# Calculated band gap, mean nearest-neighbour distance and interlayer binding energy of sheets that contain selenium

Collected here are the band gap, mean nearest-neighbour distance and interlayer binding energy of 6 sheets that contain selenium. None of the values is taken from experiment, since each was obtained in an r2SCAN+D3(BJ) calculation with GPAW.

```
crystal                               form  band gap (eV)  mean nearest-neighbour distance (Å)  binding energy of the two layers (J/m²)
GeSe2                 parallel, Se over Se          0.164                               2.5493                                     0.19
SnSeS                  parallel, S over Se          0.996                               2.6240                                     0.17
SnSe2              turned 180°, Se over Se          1.002                               2.7081                                     0.17
GaSe                  parallel, Se over Se          2.265                               2.4463                                     0.16
BiSbSe3   turned 180°, Se over a deeper Se          0.683                               2.8539                                     0.31
Bi2Te2Se           turned 180°, Te over Se          0.797                               3.0135                                     0.17
```

A general tendency emerges from the data, in that a lower interlayer binding energy is usually found in crystals with a larger band gap. Not all crystals follow the trend, as BiSbSe3 and GeSe2 show. The band gap is larger for BiSbSe3 (0.683 eV versus 0.164 eV), but the interlayer binding energy of BiSbSe3, 0.31 J/m², is higher than that of GeSe2, 0.19 J/m². The interlayer binding energy spans a range from 0.16 J/m² for GaSe up to 0.31 J/m² for BiSbSe3.